# Crystals of space group Cmcm: density and volume per atom

The density and volume per atom given here for 6 crystals of space group Cmcm are computed values. They come from RPBE calculations carried out with VASP. Unlike the other columns, the mean atomic mass is not computed. It is fixed by the composition.

```
crystal,density (g/cm³),mean atomic mass (u),volume per atom (Å³)
B,1.96,10.81,9.2
Rh,11.30,102.91,15.1
ScGe,4.91,58.79,19.9
Ga,5.79,69.72,20.0
YSi,4.39,58.50,22.1
Ge,6.09,72.63,19.8
```

The density of Rh is the highest in this set, at 11.30 g/cm³. At the other end, B has a density of 1.96 g/cm³. The ranking by mean atomic mass matches the ranking by density without exception.

With RPBE, calculated volumes are usually a little too large. This makes the densities slightly too low.